Antimony-doped crystals: maximum gap near the Fermi level and substitution energy

Calculated maximum gap near the Fermi level and substitution energy for 12 antimony-doped crystals. Method r2SCAN, program VASP.

```
crystal     crystal structure                      defect  max. gap near the Fermi level (eV)  substitution energy (eV)
MgCN2                P6_3/mmc  Sb-doped, cell of 72 atoms                               2.249                      6.82
PbF2                 fluorite  Sb-doped, cell of 24 atoms                               2.340                      2.81
ZnCd5Se3S3               P3m1  Sb-doped, cell of 36 atoms                               0.888                      2.71
Cd2SeS                  P-4m2  Sb-doped, cell of 32 atoms                               0.785                      2.65
ScInSe2                   R3m  Sb-doped, cell of 52 atoms                               0.390                      2.13
Cu2AgPS4               Pmn2_1  Sb-doped, cell of 32 atoms                               0.748                      2.06
Cd3HgSe2S2               Pmm2  Sb-doped, cell of 32 atoms                               0.346                      2.02
SnPb5Te4S2                 Pm  Sb-doped, cell of 24 atoms                               0.560                      1.67
Ti3PbO7                P2_1/m  Sb-doped, cell of 44 atoms                               2.476                      1.20
SiGe                       P1  Sb-doped, cell of 48 atoms                               0.688                      1.12
SiGe2                    P3m1  Sb-doped, cell of 24 atoms                               0.590                      1.12
InP                  wurtzite  Sb-doped, cell of 36 atoms                               0.930                      0.62
```

Range of maximum gap near the Fermi level: from 0.346 eV for Sb-doped Cd3HgSe2S2 to 2.476 eV for Sb-doped Ti3PbO7. Maximum gap near the Fermi level and substitution energy show no consistent trend here. Mean maximum gap near the Fermi level: 1.792 eV for the 3 crystals that contain lead, 0.846 eV for the others. All defects are neutral, and defect energies are given for exchange of atoms with the pure elements.